# Point defects in crystals that contain nitrogen, maximum gap near the Fermi level and maximum atomic spin moment

The table below gives maximum gap near the Fermi level and maximum atomic spin moment for 7 point defects in crystals that contain nitrogen, all calculated with HSE03 using VASP. Before these calculations, the structures had been relaxed with PBE.

| crystal | crystal structure | defect | max. gap near the Fermi level (eV) | max. spin moment of an atom (μB) |
|---|---|---|---|---|
| Al4PN3 | Pm | Al vacancy (site 4 of 4), +1.5% biaxial strain in the (001) plane, cell of 31 atoms | 0.7 | 0.468 |
| Li4ZnH3N3 | Imm2 | 16.7% C | 1.7 | 0.374 |
| Ga3InN4 | P3m1 | N vacancy (site 1 of 4), cell of 31 atoms | 1.9 | 0.103 |
| Si3N4 | I-43d | N vacancy, cell of 27 atoms | 2.3 | 0.097 |
| Si5GeN8 | I-4 | Si vacancy (site 2 of 2), cell of 27 atoms | 2.4 | 0.512 |
| Si2GeN4 | P2_1/m | Si vacancy (site 1 of 2), cell of 27 atoms | 2.5 | 0.796 |
| ScAl2N3 | P-3m1 | C-doped, cell of 36 atoms | 2.5 | 0.311 |

I looked for a link between maximum atomic spin moment and maximum gap near the Fermi level here and did not find a clear one. Of all entries, the Si vacancy in Si2GeN4 has the largest maximum atomic spin moment, at 0.796 μB, and the N vacancy in Si3N4 has the smallest, at 0.097 μB.